### Calculated mean nearest-neighbour distance and formation energy for crystals that contain antimony

Below are mean nearest-neighbour distance and formation energy of 14 crystals that contain antimony. None of the values is measured. They were computed in VASP with rev-vdW-DF2. Mean atomic mass is derived from the formula. It is not an output of the calculations.

| crystal | structure | mean nearest-neighbour distance (Å) | formation energy (eV/atom) | mean atomic mass (u) |
|---|---|---|---|---|
| Sb2Te2Se | R-3m | 3.011 | −0.195 | 115.54 |
| SnSb2Te2Se2 | R3m | 2.938 | −0.245 | 110.77 |
| Pt2SnSb2Te6 | R3m | 2.919 | −0.137 | 138.00 |
| AlCuSb4Te8 | C2/m | 2.906 | −0.134 | 114.17 |
| Na2La2SbCl5 | I4/mmm | 2.883 | −1.830 | 62.28 |
| Ge2Sb2Se2S3 | P3m1 | 2.738 | −0.315 | 71.43 |
| InNiSb | half-Heusler | 2.709 | −0.145 | 98.42 |
| TaGe2Sb | P3m1 | 2.685 | 0.352 | 111.99 |
| Ge2SnSb2S6 | R3m | 2.633 | −0.348 | 63.62 |
| SbAs3Se6 | Pmc2_1 | 2.542 | −0.136 | 82.04 |
| Ga2In2SbP3 | P3m1 | 2.507 | −0.136 | 72.97 |
| Si2Sb2Te3S3 | P1 | 2.404 | −0.282 | 77.87 |
| SbS2 | C2/m | 2.371 | −0.346 | 61.96 |
| Si2Sb2TeS5 | P1 | 2.317 | −0.430 | 58.76 |

The trend is positive. A higher formation energy usually comes with a higher mean atomic mass. The trend fails for Ga2In2SbP3 and SnSb2Te2Se2. By formation energy, Ga2In2SbP3 is ahead: −0.136 eV/atom against −0.245 eV/atom. By mean atomic mass, the result is lower for Ga2In2SbP3: 72.97 u against 110.77 u. No crystal here exceeds TaGe2Sb in formation energy, at 0.352 eV/atom. None falls below Na2La2SbCl5, at −1.830 eV/atom.